For 8 crystals of space group I-4m2 that contain tellurium we calculated the lattice parameter a and minimum direct gap with PBEsol in SIESTA, and the table collects the results.

| crystal | a (Å) | minimum direct gap (eV) |
|---|---|---|
| Mg2Cd3TeS4 | 4.2236 | 1.047 |
| Cd5Te3Se2 | 4.4989 | 0.559 |
| Cd3TeS2 | 4.3111 | 0.604 |
| Zn2Cd3TeS4 | 4.0964 | 0.671 |
| Zn3Hg2Te5 | 4.4396 | 0.363 |
| Mg5Te2S3 | 4.3422 | 2.136 |
| Zn3TeS2 | 4.0021 | 1.258 |
| Sc2GeTe4 | 5.8279 | 0.147 |

The minimum direct gap and the lattice parameter a mostly pull in opposite directions here. Where the minimum direct gap is larger, the lattice parameter a is usually smaller. Not every pair fits. For Mg5Te2S3 the minimum direct gap is 2.136 eV and for Zn2Cd3TeS4 it is 0.671 eV, so Mg5Te2S3 is ahead there. Its lattice parameter a, however, is larger: 4.3422 Å for Mg5Te2S3, 4.0964 Å for Zn2Cd3TeS4.

If we split the table, the 5 crystals that contain sulfur average 1.143 eV in minimum direct gap, and the others average 0.356 eV. The minimum direct gap spans from 0.147 eV for Sc2GeTe4 up to 2.136 eV for Mg5Te2S3.